## Calculated minimum direct gap and effective electron mass for single layers

Listed here are 11 single layers and their minimum direct gap and effective electron mass, each value calculated by GPAW with GLLB-SC. Geometries come from an earlier relaxation with r2SCAN+D3(BJ).

```
crystal   minimum direct gap (eV)  electron mass (mₑ)
HgI2                          3.3                 0.5
MgCd2Cl6                      6.9                 0.6
MoTeSe                        1.8                 0.5
ZrSn2S6                       2.6                 0.7
Ga2SeS                        3.9                 0.5
BiSbTe3                       1.6                 0.1
W2TeS3                        2.2                 0.4
ScCl3                         6.7                 2.0
ScHO2                         7.8                 1.6
Sb4Se3S3                      2.2                 0.2
PtO2                          3.4                 2.1
```

Effective electron mass is largest for PtO2 (2.1 mₑ) and smallest for BiSbTe3 (0.1 mₑ). Effective electron mass tends to be larger where minimum direct gap is larger. One exception: the minimum direct gap of MgCd2Cl6 is larger than that of PtO2, 6.9 eV against 3.4 eV, yet its effective electron mass, 0.6 mₑ, is smaller than 2.1 mₑ. The 3 crystals that contain tellurium have a mean effective electron mass of 0.3 mₑ, the rest 1.0 mₑ.